### Calculated effective electron mass and minimum direct gap across crystals that contain gold

The values of effective electron mass and minimum direct gap in the table come from r2SCAN calculations in VASP 6.6.1 on 9 crystals that contain gold. Before these calculations, we relax the crystal structures with PBEsol. The mean atomic mass does not come from the calculations but follows from the formula.

```
crystal      structure  electron mass (mₑ)  mean atomic mass (u)  minimum direct gap (eV)
YAuTe2            P3m1                0.06                   135                    0.363
AlAuTeS     I2_12_12_1                0.13                    96                    0.699
Zn3AuSbO6         R-3c                0.30                    56                    0.374
In2AuCl3         P-3m1                0.32                    89                    1.533
Li2AuAsO4        P-42m                0.38                    44                    0.750
In2Au2S3O3          C2                0.51                    77                    1.234
KNa4AuSb2         R-3m                0.53                    71                    1.217
Cs4Au6S5          P31m                0.67                   125                    2.613
AgAuRe2O8          I-4                0.90                    67                    1.379
```

The minimum direct gap reaches its maximum for Cs4Au6S5 (2.613 eV) and its minimum for YAuTe2 (0.363 eV). Crystals with a larger minimum direct gap mostly have a larger effective electron mass as well. One exception involves In2AuCl3 and KNa4AuSb2. The minimum direct gap of In2AuCl3 is larger (1.533 eV against 1.217 eV), but its effective electron mass is smaller (0.32 mₑ against 0.53 mₑ).